## Calculated elastic constant C13, Poisson's ratio, Debye temperature and density of states near the Fermi level of crystals of space group P-62m

For each of 10 crystals of space group P-62m, the table records the elastic constant C13, Poisson's ratio, Debye temperature and density of states near the Fermi level as calculated with PBEsol in the unnamed plane-wave code.

| crystal | C13 (GPa) | Poisson's ratio | elastic Debye temperature (K) | DOS within 0.2 eV of the Fermi level (states/eV per atom) |
|---|---|---|---|---|
| YAgSi | 71.8 | 0.25 | 380.37 | 0.2 |
| YAgGe | 68.5 | 0.25 | 338.88 | 0.1 |
| Zr3Ti3SiGe2 | 106.0 | 0.25 | 470.68 | 0.6 |
| YAgSn | 64.9 | 0.27 | 284.47 | 0.2 |
| HfMoSi | 149.8 | 0.29 | 398.30 | 1.0 |
| Zr6GeBi2 | 77.2 | 0.30 | 296.45 | 0.5 |
| ScIrAs | 118.9 | 0.30 | 360.98 | 0.6 |
| NiRu2 | 193.3 | 0.31 | 494.68 | 1.1 |
| TiRuGe | 157.4 | 0.32 | 430.32 | 0.6 |
| Cu2Si | 101.3 | 0.39 | 327.65 | 0.2 |

In this table the highest elastic constant C13 belongs to NiRu2 (193.3 GPa) and the lowest to YAgSn (64.9 GPa). On the whole, the density of states near the Fermi level is higher where the elastic constant C13 is higher. The tendency does not hold for YAgGe and YAgSn. With an elastic constant C13 of 68.5 GPa, YAgGe exceeds YAgSn (64.9 GPa), while its density of states near the Fermi level of 0.1 states/eV per atom is lower than the 0.2 states/eV per atom of YAgSn. The elastic constant C13 decreases steadily along the series YAgSi 71.8 GPa, YAgGe 68.5 GPa, YAgSn 64.9 GPa, in which one element is replaced by the next below it in its group. A mean elastic constant C13 of 68.4 GPa is found for the 3 crystals that contain yttrium, and one of 129.1 GPa for the remainder.